Below are 14 crystals of space group I4mm. Their mean nearest-neighbour distance and density were calculated with LDA. The program was VASP. Unlike the other values, the mean atomic mass is fixed by the formula.

| crystal | mean nearest-neighbour distance (Å) | mean atomic mass (u) | density (g/cm³) |
|---|---|---|---|
| SnPb4Te2S3 | 2.8854 | 129.89 | 7.73 |
| Cd4SnTe2S3 | 2.6786 | 91.97 | 6.63 |
| MoSiGe | 2.6041 | 65.55 | 7.85 |
| Ti3TaGe2 | 2.5933 | 78.30 | 8.41 |
| SrIrGe3 | 2.5842 | 99.55 | 8.42 |
| TiNiCu | 2.4929 | 56.70 | 7.80 |
| YBiTeO2 | 2.4639 | 91.50 | 8.12 |
| InBiTeO2 | 2.4290 | 96.68 | 8.77 |
| AlBiTeO2 | 2.2406 | 79.11 | 7.63 |
| YSc2In2N5 | 2.2387 | 47.85 | 6.54 |
| TaNbVC3 | 2.1162 | 60.14 | 9.76 |
| YSc2Ga2N5 | 2.0886 | 38.83 | 5.77 |
| YSc2Al2N5 | 2.0674 | 30.28 | 4.66 |
| Cr3MoO12 | 1.6832 | 27.75 | 3.64 |

No crystal in the table has a mean nearest-neighbour distance above that of SnPb4Te2S3, which is 2.8854 Å. No crystal has one below that of Cr3MoO12, which is 1.6832 Å. As a rule, a higher mean atomic mass goes with a larger mean nearest-neighbour distance in this table.

Compare InBiTeO2 with MoSiGe. InBiTeO2 has a mean atomic mass of 96.68 u, MoSiGe one of 65.55 u. Still, InBiTeO2 has a smaller mean nearest-neighbour distance, with 2.4290 Å against 2.6041 Å. The mean nearest-neighbour distance rises steadily in the series YSc2Al2N5 2.0674 Å, YSc2Ga2N5 2.0886 Å, YSc2In2N5 2.2387 Å. Here one element is replaced by heavier members of its group.